Density of states near the Fermi level and bulk modulus in crystals that contain copper, computed values

The table lists density of states near the Fermi level and bulk modulus for 8 crystals that contain copper, all calculated at the r2SCAN level with the unnamed code.

\begin{tabular}{lrrr}
\hline
crystal & structure & DOS within 0.2 eV of the Fermi level (states/eV per atom) & bulk modulus (GPa) \\
\hline
CuIrWMo & Pmm2 & 0.628 & 290.08 \\
AlCu5Hg2 & I4/mmm & 0.244 & 123.22 \\
CuIrW2 & Pmm2 & 0.607 & 302.63 \\
AlCuWMo & F-43m & 0.488 & 205.96 \\
AlCuRh2 & Pmm2 & 0.518 & 209.76 \\
GaNiCu & P3m1 & 0.530 & 147.35 \\
Cu2AgRh & P3m1 & 0.700 & 164.97 \\
AlCu2Ru & P-3m1 & 0.783 & 179.00 \\
\hline
\end{tabular}

At 302.63 GPa, the bulk modulus of CuIrW2 is the highest in the set, while AlCu5Hg2 sits at the bottom with 123.22 GPa. For these entries, density of states near the Fermi level and bulk modulus appear unrelated. The 3 crystals that contain tungsten have a mean bulk modulus of 266.22 GPa. The others average 164.86 GPa.